Net spin moment per atom and volume per atom for a set of crystals of four elements

Calculated net spin moment per atom and volume per atom are given for 16 crystals of four elements. The calculations used r2SCAN and were run in the unnamed plane-wave code.

| crystal | structure | net moment per atom (μB) | volume per atom (Å³) |
|---|---|---|---|
| LaMnBiO | P4/nmm | 0.00 | 22.537 |
| Gd4BiSbN4 | P4/mmm | 2.46 | 21.651 |
| Eu3In2O5F2 | I4/mmm | 1.74 | 15.423 |
| Hf2TiVO8 | Cm | 0.08 | 13.046 |
| FeNi4Pd2Pt | P4mm | 0.90 | 12.537 |
| Sr2MnMoO6 | Fm-3m | 0.40 | 12.454 |
| Ba2AlOsO6 | Fm-3m | 0.30 | 12.392 |
| MnCoIrSi | F-43m | 1.25 | 12.361 |
| Sr2CrMoO6 | Fm-3m | 0.20 | 11.941 |
| NaMnPO4 | Pnma | 0.71 | 11.816 |
| La2MnNiO6 | R-3 | 0.50 | 11.545 |
| GaInCuO4 | R3m | 0.14 | 11.536 |
| Ti2VWO8 | Cmmm | 0.25 | 10.659 |
| HfNbV2N4 | P4/mmm | 0.49 | 10.362 |
| LiNiP2O7 | C2 | 0.09 | 10.035 |
| Li4Co3OF8 | Cm | 0.56 | 9.354 |

Within this set, the volume per atom does not follow the net spin moment per atom in any evident way. The mean net spin moment per atom is 0.41 μB over the 12 crystals that contain oxygen and 1.27 μB over all other entries. The net spin moment per atom ranges from 0.00 μB for LaMnBiO to 2.46 μB for Gd4BiSbN4.